### Crystals that contain tellurium: density of states near the Fermi level and volume per atom

The table lists the density of states near the Fermi level and volume per atom of 9 crystals that contain tellurium, calculated with PBE+D3(BJ) in GPAW.

| crystal | DOS within 0.2 eV of the Fermi level (states/eV per atom) | volume per atom (Å³) |
|---|---|---|
| ScNbTe2Se2 (P-6m2) | 1.0 | 24.6 |
| TaTe2 (R3m) | 0.9 | 25.4 |
| NbSbTe2Se2 (P-6m2) | 0.7 | 24.2 |
| ScTaTe2Se2 (P3m1) | 0.7 | 24.8 |
| SnTeSe (P6_3mc) | 0.6 | 27.2 |
| TaWTe2Se2 (P3m1) | 0.5 | 22.5 |
| HfVPtTe6 (P3m1) | 0.5 | 25.9 |
| Zr2Te3Se (P3m1) | 0.3 | 27.9 |
| VMoTe2S2 (P3m1) | 0.3 | 20.0 |

The volume per atom ranges from 20.0 Å³ for VMoTe2S2 to 27.9 Å³ for Zr2Te3Se. No clear relation between volume per atom and density of states near the Fermi level is evident in this table. With volume per atom values of 24.6 Å³ and 24.8 Å³, ScNbTe2Se2 and ScTaTe2Se2 are close in this respect. Their density of states near the Fermi level, however, is 1.0 states/eV per atom and 0.7 states/eV per atom respectively.